# Calculated gap between filled and empty levels, defect formation energy and maximum shift of a host atom for point defects in crystals that contain selenium

This table covers gap between filled and empty levels, defect formation energy and maximum shift of a host atom for 11 point defects in crystals that contain selenium. The numbers come from calculations. They were run in VASP 6.6.1 with r2SCAN.

```
crystal	crystal structure	defect	gap between filled and empty levels (eV)	defect formation energy (eV)	max. shift of a host atom (Å)
Pb4Te2SeS	Pmm2	Pb vacancy (site 3 of 4), cell of 31 atoms	0.0	2.40	0.136
Cd6Te2Se3S	P3m1	Se-on-Cd antisite (site 1 of 6), cell of 36 atoms	0.5	3.70	0.146
CdHg2Te2Se	P3m1	Se-on-Te antisite (next to 1 Cd and 3 Hg), cell of 24 atoms	0.0	-0.15	0.157
Cd4SeS3	P3m1	Cd vacancy (site 2 of 4), cell of 31 atoms	0.0	3.89	0.172
Cr4Se3S3	R3	Cr vacancy (site 3 of 4), cell of 29 atoms	0.0	4.21	0.202
Hg2SeS	P-4m2	Hg vacancy, cell of 31 atoms	0.0	2.21	0.301
Ge2Sb2Se5	–	Se vacancy (next to 3 Ge and 3 Sb), sheet, cell of 35 atoms	0.0	1.97	0.325
ZrSnSe2S2	Cc	Se vacancy (next to 2 Sn and 1 Zr), cell of 23 atoms	0.1	1.13	0.394
Cd4Se3S	P3m1	S interstitial, cell of 33 atoms	0.9	1.27	1.213
ZnHgSeS	R3m	S vacancy, cell of 27 atoms	0.7	1.77	1.871
K2Se3	Cmc2_1	Se interstitial, cell of 31 atoms	1.0	2.33	2.317
```

There is a trend here. Where the maximum shift of a host atom is larger, the gap between filled and empty levels is mostly larger as well. The Se vacancy in Ge2Sb2Se5 and the Se-on-Cd antisite in Cd6Te2Se3S break this trend. The Se vacancy in Ge2Sb2Se5 has the larger maximum shift of a host atom of the two, 0.325 Å against 0.146 Å. Yet its gap between filled and empty levels is smaller: 0.0 eV against 0.5 eV. The top value of the maximum shift of a host atom belongs to the Se interstitial in K2Se3: 2.317 Å. The bottom value belongs to the Pb vacancy in Pb4Te2SeS: 0.136 Å. 3 of the crystals contain tellurium. Their mean maximum shift of a host atom is 0.146 Å. For the others it is 0.849 Å.